### Computed band gaps of crystals of space group P-3m1

Using GPAW with LDA, we computed the band gaps of 10 crystals of space group P-3m1. The results are listed in the table. The atomic positions and cell shapes came from an earlier relaxation with PBE+D3(BJ). The mean atomic mass was not calculated in the runs. It was worked out from the chemical formula. With LDA, calculated band gaps tend to be smaller than measured ones.

| crystal | band gap (eV) | mean atomic mass (u) |
|---|---|---|
| VTeSe | 0.000 | 85.8 |
| HfTiSe4 | 0.000 | 90.4 |
| Ga2SeS2 | 0.000 | 56.5 |
| ZrSeS | 0.000 | 67.4 |
| TiSeS | 0.000 | 53.0 |
| Hf2Se3S | 0.163 | 104.3 |
| MoTeSe | 0.270 | 100.8 |
| WMoO4 | 0.385 | 57.3 |
| HfSeS | 0.411 | 96.5 |
| ZrHfO4 | 3.973 | 55.6 |

Across the table, the mean atomic mass did not follow the band gap in any clear way.